# Crystals of space group R3m that contain zinc: band gaps

For 19 crystals of space group R3m that contain zinc, the band gaps were calculated with LDA using GPAW, and the results are collected in the table below. Each structure had already been relaxed with r2SCAN, and these calculations were performed on the resulting geometries. Unlike the other columns, the mean atomic mass is taken from the formula rather than from the calculations. With LDA, calculated band gaps tend to come out smaller than those measured.

```
crystal,mean atomic mass (u),band gap (eV)
MgZnS2,38.45,2.23
Zn3BeSeS3,47.54,2.21
MgZn3SeS3,49.45,1.83
ZnAlAsS,49.84,1.10
MgZnSeS,50.18,1.72
ZnSnN2,53.03,0.00
Zn2SeS,60.45,1.25
Zn3CdSeS3,60.46,1.24
CdZnS2,60.48,1.06
ZnAlSbS,61.55,0.00
Zn3HgSeS3,71.49,0.84
ZnCuSe2,71.72,0.00
ZnGeAs2,71.96,0.00
ZnCdSeS,72.21,0.86
LuYZn17,72.39,0.00
BaZn2Ni,81.70,0.00
ZnHgS2,82.52,0.23
MgZnTe2,86.22,1.17
ZnHgSeS,94.25,0.00
```

Zn2SeS and ZnAlSbS have almost the same mean atomic mass (60.45 u and 61.55 u) but a clearly different band gap (1.25 eV and 0.00 eV). Taken as a whole, the table suggests that a smaller band gap usually accompanies a higher mean atomic mass. An exception is MgZnTe2 compared with ZnSnN2: although the mean atomic mass of MgZnTe2 is higher (86.22 u against 53.03 u), its band gap is larger (1.17 eV against 0.00 eV).